**Table of volume per atom and density for crystals that contain fluorine**

Using the unnamed code with r2SCAN, the volume per atom and density were calculated for 9 crystals that contain fluorine. The table shows the results. The mean atomic mass follows from the chemical formula alone and did not need any calculation.

| crystal | volume per atom (Å³) | mean atomic mass (u) | density (g/cm³) |
|---|---|---|---|
| BaMgSbF (P4/nmm) | 26.09 | 76 | 4.81 |
| BaZnSbF (P4/nmm) | 24.18 | 86 | 5.90 |
| BaMgAsF (P4/nmm) | 23.22 | 64 | 4.57 |
| BaMgPF (P4/nmm) | 22.20 | 53 | 3.96 |
| BaZnPF (P4/nmm) | 20.36 | 63 | 5.15 |
| ZrSF6 (Fm-3m) | 18.28 | 30 | 2.69 |
| NaTl2AgF6 (Fm-3m) | 16.60 | 65 | 6.54 |
| CaF2 (fluorite) | 13.41 | 26 | 3.22 |
| CrF6 (R-3) | 13.13 | 24 | 3.00 |

On the whole, the volume per atom is larger where the mean atomic mass is higher. NaTl2AgF6 goes against this tendency. Its mean atomic mass is higher than that of BaMgPF (65 u against 53 u), yet its volume per atom, 16.60 Å³, is smaller than the 22.20 Å³ of BaMgPF. For the 5 crystals that contain barium, the volume per atom averages 23.21 Å³. The other crystals average 15.36 Å³.